Calculated values of volume per atom, formation energy and density across crystals of space group R3m that contain sulfur

What follows is a table of volume per atom, formation energy and density for 19 crystals of space group R3m that contain sulfur, computed with UPET 0.3.1 at the PET-OMAD-S level. The mean atomic mass listed here follows from the formula and is therefore independent of the calculations.

| crystal | volume per atom (Å³) | formation energy (eV/atom) | density (g/cm³) | mean atomic mass (u) |
|---|---|---|---|---|
| SrCaTeS | 28.668 | -1.9138 | 4.2 | 71.8 |
| HgSnTeS | 32.946 | -0.0973 | 6.0 | 119.7 |
| Zn3Hg2SeS4 | 22.149 | -0.5222 | 6.0 | 80.5 |
| Be3HgSe2S2 | 17.780 | -0.6751 | 5.2 | 56.2 |
| ZnIn4P4S | 24.345 | -0.2923 | 4.6 | 68.1 |
| ZnHgSeS | 23.741 | -0.4336 | 6.6 | 94.3 |
| Mg2Zn3S5 | 20.491 | -1.0518 | 3.3 | 40.5 |
| In2CS | 20.605 | 0.2572 | 5.5 | 68.4 |
| Mg3CdSeS3 | 23.904 | -1.1748 | 3.1 | 45.1 |
| Zn3Pb2SeS4 | 24.839 | -0.5437 | 5.5 | 81.8 |
| Mg3Zn4HgS8 | 21.127 | -0.9494 | 3.9 | 49.5 |
| Zn3PbS4 | 22.077 | -0.6542 | 5.0 | 66.4 |
| Hf4SeS7 | 22.380 | -1.5620 | 6.3 | 84.8 |
| Cd2SeS | 26.385 | -0.5919 | 5.3 | 84.0 |
| Zn3Cd2Se2S3 | 22.638 | -0.6803 | 5.0 | 67.5 |
| Sc4ZnAs4S | 25.931 | -0.8020 | 3.7 | 57.7 |
| BeHgS2 | 19.124 | -0.5183 | 5.9 | 68.4 |
| Mg2Hg2SeS3 | 24.722 | -0.7576 | 5.2 | 78.1 |
| Pb5Te2Se2S | 29.769 | -0.4622 | 8.3 | 148.1 |

Of all entries, Pb5Te2Se2S has the highest density, at 8.3 g/cm³, while Mg3CdSeS3 has the lowest density, at 3.1 g/cm³. A higher density mostly goes together with a higher mean atomic mass in this set, with some exceptions.

An example that runs the other way is Be3HgSe2S2, whose density of 5.2 g/cm³ is higher than the 4.2 g/cm³ of SrCaTeS, while its mean atomic mass, 56.2 u, is lower than the 71.8 u found for SrCaTeS. Although the atoms of SrCaTeS are heavier on average than those of Be3HgSe2S2, SrCaTeS has the lower density. Density is the mean atomic mass divided by the volume per atom, and the volume per atom of SrCaTeS, 28.668 Å³, is larger than the 17.780 Å³ of Be3HgSe2S2, which is enough to explain the result.